## A table of crystals that contain magnesium with their effective hole mass and minimum optical phonon frequency

Using VASP 6.6.1 with LDA, the effective hole mass and minimum optical phonon frequency were calculated for each of 9 crystals that contain magnesium, and the table records the results.

| crystal | hole mass (mₑ) | min. optical phonon at Γ (cm⁻¹) |
|---|---|---|
| MgCd2HgSe4 (I-42m) | 0.17 | 34 |
| MgZnSeS (P3m1) | 0.38 | 38 |
| Mg2SeS (R-3m) | 0.39 | 141 |
| MgZrTlIr (F-43m) | 0.49 | 122 |
| MgPbSe2 (P3m1) | 0.51 | 16 |
| MgZrInIr (F-43m) | 0.56 | 135 |
| MgZrAlIr (F-43m) | 0.61 | 155 |
| CaMg4O5 (Immm) | 0.81 | 154 |
| MgGeO3 (R-3) | 1.91 | 206 |

On the whole, the effective hole mass was larger where the minimum optical phonon frequency was higher. One exception was MgZnSeS. Its minimum optical phonon frequency of 38 cm⁻¹ was higher than the 16 cm⁻¹ of MgPbSe2, but its effective hole mass of 0.38 mₑ was smaller than the 0.51 mₑ of MgPbSe2.

Averaged over the 4 crystals that contain selenium, the effective hole mass was 0.36 mₑ. The remaining crystals averaged 0.88 mₑ. The largest effective hole mass in the table belonged to MgGeO3, at 1.91 mₑ, while MgCd2HgSe4 had the smallest effective hole mass, at 0.17 mₑ.